Calculations with PBE, performed in VASP, provide the density and volume per atom of the 12 crystals that contain lithium tabulated below. The mean atomic mass in the table is not a calculated result but follows directly from the chemical formula.

```
crystal,density (g/cm³),mean atomic mass (u),volume per atom (Å³)
LiY3 (P6/mmm),3.7,68,30.3
LiTmH4 (F-43m),6.0,30,8.3
LiF (I4cm),1.9,13,11.5
LiF (C2),1.8,13,12.2
LiTa (CsCl type),10.4,94,15.0
LiOs (Pmma),10.9,99,15.1
LiF (Cc),2.8,13,7.7
Li2ZrP2 (I4/mmm),3.7,33,14.8
Li2H (P4/mmm),0.7,5,11.2
LiGaI2 (P4mm),3.2,83,42.9
Li2MoN2 (I4/mmm),5.8,28,8.0
LiTbH4 (P6/mmm),4.8,28,9.8
```

Among the entries, LiGaI2 has the largest volume per atom, at 42.9 Å³, and LiF (Cc) has the smallest volume per atom, at 7.7 Å³. The data suggest that volume per atom and mean atomic mass are linked, in the sense that a higher mean atomic mass is mostly found together with a larger volume per atom.

A counterexample is provided by LiF (C2) and LiTmH4. The former has the larger volume per atom, 12.2 Å³ as opposed to 8.3 Å³, but the lower mean atomic mass, 13 u as opposed to 30 u. Li2H and Li2MoN2 also depart from the tendency. The volume per atom of Li2H is larger (11.2 Å³ compared with 8.0 Å³), but its mean atomic mass is lower, at 5 u against 28 u for Li2MoN2. Although the volume per atom of LiTa (15.0 Å³) is close to that of Li2ZrP2 (14.8 Å³), the two differ clearly in mean atomic mass, with 94 u against 33 u.